We calculated band gap and volume per atom for 11 crystals of space group C2. The method was PBEsol, and the program was VASP.

| crystal | band gap (eV) | volume per atom (Å³) |
|---|---|---|
| HfSiGeSnO8 | 3.36 | 19.0 |
| Ba4Si7Ge | 0.00 | 25.2 |
| HfTiZn2Cu4Se8 | 0.73 | 22.0 |
| Li2Nb2N3F3 | 1.52 | 11.6 |
| Si4Ge | 0.43 | 20.5 |
| In4AgAuSn4 | 0.00 | 24.5 |
| Ge7Sn5 | 0.00 | 24.2 |
| TiO2 | 3.59 | 24.7 |
| Al8Cu3Rh | 0.00 | 14.7 |
| In5Sb2AsN2 | 0.00 | 24.0 |
| Au5Sn | 0.00 | 17.9 |

For the volume per atom, Li2Nb2N3F3 marks the low end of the table and Ba4Si7Ge the high end. The band gap and the volume per atom show no clear relation in this table. The calculations say nothing about whether each crystal can be made. Some are only known on paper.